This table brings together 11 crystals that contain bismuth and their band gap and minimum optical phonon frequency. The numbers come from PBEsol+D3 calculations run in SIESTA. The mean atomic mass is not a result of the calculations. It follows directly from the formula.

```
crystal              mean atomic mass (u)  band gap (eV)  min. optical phonon at Γ (cm⁻¹)
CaMg2Bi2 (P-3m1)                      101            0.5                             61.2
Al2BiSb (R3m)                          96            0.5                             38.8
AgBiPCl (R3m)                          96            0.5                             70.1
InBiTeSe2 (R3m)                       122            0.3                             55.4
BiSbTeSe2 (R3m)                       123            0.3                             59.0
AlInBiP (P3m1)                         95            0.0                             32.9
AlGa3Bi2P2 (Amm2)                      90            0.0                             24.2
In2BiSb (R3m)                         140            0.0                             25.1
GaIn3Bi2As2 (P-4m2)                   123            0.0                             22.6
Al2BiAs (P3m1)                         84            0.0                             40.5
BiSbSe3 (R3m)                         114            0.0                             54.3
```

A larger band gap mostly goes with a higher minimum optical phonon frequency here, although the trend is not strict. Not all crystals follow this pattern. The band gap is larger for Al2BiSb (0.5 eV) than for InBiTeSe2 (0.3 eV), whereas the minimum optical phonon frequency of Al2BiSb (38.8 cm⁻¹) is lower than that of InBiTeSe2 (55.4 cm⁻¹).

Taking the 3 crystals that contain selenium on their own, their minimum optical phonon frequency averages 56.2 cm⁻¹. For the remaining crystals the mean is 39.4 cm⁻¹. Of all the crystals in the table, AgBiPCl has the highest minimum optical phonon frequency at 70.1 cm⁻¹, while GaIn3Bi2As2 has the lowest minimum optical phonon frequency at 22.6 cm⁻¹. A calculation of this kind cannot tell us whether a crystal can be made, and some of the crystals listed here exist only on paper.